Results for crystals with the zinc-blende structure: band gap, density and volume per atom

The band gap, density and volume per atom of 16 crystals with the zinc-blende structure were obtained from PBE0 calculations performed with VASP 6.6.1 and are collected in the table.

\begin{tabular}{lrrr}
\hline
crystal & band gap (eV) & density (g/cm³) & volume per atom (Å³) \\
\hline
KI & 5.6 & 2.21 & 62.38 \\
BaTe & 4.0 & 3.67 & 59.97 \\
RbBr & 5.9 & 2.37 & 57.94 \\
KBr & 6.1 & 1.97 & 50.17 \\
KCl & 6.8 & 1.44 & 43.14 \\
PbSe & 1.7 & 5.92 & 40.11 \\
SnSe & 0.9 & 4.31 & 38.08 \\
CdTe & 2.1 & 5.64 & 35.32 \\
InAs & 0.9 & 5.55 & 28.37 \\
MgSe & 4.3 & 3.26 & 26.29 \\
CdS & 2.8 & 4.70 & 25.55 \\
GaAs & 2.0 & 5.25 & 22.88 \\
MgS & 5.2 & 2.07 & 22.63 \\
NaH & 5.3 & 1.14 & 17.51 \\
MgO & 6.0 & 2.83 & 11.84 \\
AlN & 5.3 & 3.27 & 10.39 \\
\hline
\end{tabular}

Descending one group in the series KCl 6.8 eV, KBr 6.1 eV, KI 5.6 eV, with all other elements unchanged, leads to a lower band gap at each step. A tendency is observed for the density to be lower where the band gap is larger. CdTe goes against this: its band gap is larger than that of SnSe (2.1 eV against 0.9 eV), yet its density is higher (5.64 g/cm³ against 4.31 g/cm³). A mean band gap of 6.2 eV is obtained for the 3 crystals that contain potassium, compared with 3.6 eV for the rest.